## Results for crystals of space group P6/mmm: elastic constant C13 and mean nearest-neighbour distance

This table gives calculated values, not measured ones: the elastic constant C13 and mean nearest-neighbour distance of 9 crystals of space group P6/mmm, obtained with PBEsol in VASP.

| crystal | C13 (GPa) | mean nearest-neighbour distance (Å) |
|---|---|---|
| Hf3TiB8 | 128.6 | 2.01 |
| SrHfCu10 | 91.9 | 2.52 |
| Zr | 50.9 | 2.95 |
| SrCu5 | 76.2 | 2.57 |
| ThNi2 | 97.8 | 2.56 |
| SrAl2 | 31.8 | 2.91 |
| NiPd | 95.8 | 2.47 |
| HfNb3B8 | 181.9 | 2.01 |
| CaSi2 | 30.8 | 2.60 |

HfNb3B8 has the highest elastic constant C13 in the table, at 181.9 GPa, and CaSi2 the lowest, at 30.8 GPa. A larger mean nearest-neighbour distance tends to go with a lower elastic constant C13 in this table.

Zr departs from this tendency: its mean nearest-neighbour distance is larger than that of CaSi2 (2.95 Å against 2.60 Å), yet its elastic constant C13 is higher (50.9 GPa against 30.8 GPa). Among the 3 crystals that contain hafnium, the mean elastic constant C13 is 134.1 GPa, against 63.9 GPa for all other entries.